**Table of change in volume per atom and distance to the site's neighbours for point defects in crystals that contain tungsten**

Consider 11 point defects in crystals that contain tungsten. For each of them, change in volume per atom and distance to the site's neighbours were calculated with PET-OMat-S, using UPET, and the results are collected in the table.

```
crystal	crystal structure	defect	change in volume (%)	mean distance to neighbours (Å)
HfWN2	P-6m2	25% Zr	0.53	2.3403
WO3	P4/nmm	Mg-doped, cell of 32 atoms	1.94	2.0029
Ba2CoWO6	Fm-3m	Cr-doped, cell of 40 atoms	-0.86	2.0880
ZrW2	cubic Laves	12.5% Sc	-0.12	3.2067
K2ZrWO6	P4/mmm	Sb-doped, cell of 40 atoms	-1.75	2.0261
Hf2TaWC3	R3m	Nb-doped, cell of 28 atoms	0.15	2.2565
Li2WO4	spinel	V-doped, cell of 28 atoms	-1.83	1.7514
V3WC4	Pm-3m	25% B	1.56	2.1242
TaWAs2	Pmm2	12.5% Nb	0.06	2.6131
W2B	I4/mcm	6.25% Re, −2% biaxial strain in the (001) plane	-0.20	2.7475
TaW	Cmmm	25% Mo	-0.26	2.8072
```

For this set, knowing distance to the site's neighbours tells us little about change in volume per atom. The change in volume per atom ranges from −1.83 % for V-doped Li2WO4 up to 1.94 % for Mg-doped WO3. Similar distance to the site's neighbours does not guarantee similar change in volume per atom, as Mg-doped WO3 (2.0029 Å, 1.94 %) and Sb-doped K2ZrWO6 (2.0261 Å, −1.75 %) show.